Overview of ionisation energy, mean nearest-neighbour distance, band gap and electron affinity in films that contain oxygen

Here you will find 6 films that contain oxygen together with their ionisation energy, mean nearest-neighbour distance, band gap and electron affinity. Every value comes from a PBE calculation run in GPAW.

| crystal | crystal structure | film | ionisation energy (eV) | mean nearest-neighbour distance (Å) | band gap (eV) | electron affinity (eV) |
|---|---|---|---|---|---|---|
| VAlO4(100) | I-4m2 | 3.7 Å | 7.763 | 1.764 | 2.8 | 5.01 |
| CdSO4(100) | Pmn2_1 | 13.2 Å | 7.587 | 1.622 | 2.7 | 4.84 |
| YZnAsO(100) | P4/nmm | 4.0 Å | 4.213 | 2.277 | 1.0 | 3.21 |
| ZnSO4(100) | I-4 | 10.0 Å | 8.292 | 1.565 | 4.3 | 4.00 |
| Ge5Se2O8(001) | – | 9 Å, Se at the surface | 6.322 | 1.835 | 1.2 | 5.12 |
| MgSn2O3(010) | P2_1/m | 4.0 Å | 4.841 | 2.084 | 2.4 | 2.41 |

Looking at mean nearest-neighbour distance and ionisation energy side by side, most crystals with a larger mean nearest-neighbour distance show a lower ionisation energy. The trend does not hold for VAlO4(100) and CdSO4(100). VAlO4(100) has a larger mean nearest-neighbour distance than CdSO4(100) (1.764 Å and 1.622 Å). Its ionisation energy of 7.763 eV is still higher than the 7.587 eV of CdSO4(100). If you sort by ionisation energy, ZnSO4(100) comes out on top with 8.292 eV, while YZnAsO(100) sits at the bottom with 4.213 eV.